# Calculated density of states at the Fermi level, mean nearest-neighbour distance and Fermi velocity of crystals of two elements

The 10 crystals of two elements below are listed with their density of states at the Fermi level, mean nearest-neighbour distance and Fermi velocity, computed by r2SCAN+rVV10 in VASP.

| crystal | structure | DOS at the Fermi level (states/eV per atom) | mean nearest-neighbour distance (Å) | mean Fermi velocity (×10⁵ m/s) |
|---|---|---|---|---|
| TaW | Cmmm | 0.72 | 2.77 | 6.58 |
| TiW | Cmmm | 1.38 | 2.73 | 4.13 |
| Ni3Pt | Cu3Au type | 1.32 | 2.56 | 2.50 |
| FeNi3 | Cu3Au type | 0.65 | 2.48 | 3.66 |
| ZrN | rock salt | 0.32 | 2.29 | 10.52 |
| HfN | rock salt | 0.30 | 2.25 | 11.25 |
| MoN | WC type | 0.52 | 2.18 | 6.63 |
| TiN | rock salt | 0.41 | 2.12 | 7.38 |
| TaN | zinc blende | 0.65 | 2.05 | 3.73 |
| TaN | wurtzite | 0.19 | 1.96 | 2.44 |

TiW has the highest density of states at the Fermi level in the table, 1.38 states/eV per atom. The lowest is that of TaN (wurtzite), 0.19 states/eV per atom. Crystals with a higher density of states at the Fermi level tend to have a larger mean nearest-neighbour distance. A deviation: TaN (zinc blende) has density of states at the Fermi level 0.65 states/eV per atom and mean nearest-neighbour distance 2.05 Å, while ZrN has density of states at the Fermi level 0.32 states/eV per atom and mean nearest-neighbour distance 2.29 Å. Although the density of states at the Fermi level of TaN (zinc blende) is higher, its mean nearest-neighbour distance is smaller. Comparison of TiN with HfN gives a further exception. For density of states at the Fermi level, TiN gives 0.41 states/eV per atom and HfN gives 0.30 states/eV per atom, so TiN has the higher density of states at the Fermi level. For mean nearest-neighbour distance, TiN gives 2.12 Å and HfN gives 2.25 Å, so the mean nearest-neighbour distance of TiN is smaller.